### Point defects in crystals that contain sulfur: change in volume per atom and distance to the site's neighbours

For 11 point defects in crystals that contain sulfur I ran MACE-MPA-0+D3(BJ) calculations in MACE to get the change in volume per atom and distance to the site's neighbours. The values are in the table.

```
crystal    crystal structure                      defect  change in volume (%)  mean distance to neighbours (Å)
Mo4Se5S3                P3m1   N-doped, cell of 36 atoms                -0.963                             2.04
WMoS4                   Pmmn                      25% Al                 0.540                             2.39
SnS2                  P6_3mc  Cl-doped, cell of 24 atoms                 1.170                             2.75
Ga4Se3S                 P3m1                      25% Pb                 4.160                             2.91
Bi2S2O                P4/nmm                       25% P                -0.201                             2.52
Zn3Te2S                 P3m1                    12.5% Bi                -0.114                             2.63
WSeS                   P-3m1  Cl-doped, cell of 24 atoms                 0.142                             2.48
ZnS                      R3m                       5% Sb                 2.271                             2.64
Sr2SnS4                 Ama2                    12.5% Cl                 3.173                             2.93
Ga4Te2SeS               P3m1                    6.25% Sn                 0.833                             2.72
WMoSeS3                 P3m1  Fe-doped, cell of 24 atoms                -0.144                             2.29
```

Where the distance to the site's neighbours is larger, the change in volume per atom is usually larger too. The rule is not strict. One exception is Bi2S2O with 25% P: its distance to the site's neighbours is larger than that of WMoS4 with 25% Al (2.52 Å against 2.39 Å), yet its change in volume per atom is smaller (-0.201 % against 0.540 %). Ga4Se3S with 25% Pb has the largest change in volume per atom in the table (4.160 %), and N-doped Mo4Se5S3 has the smallest change in volume per atom (-0.963 %).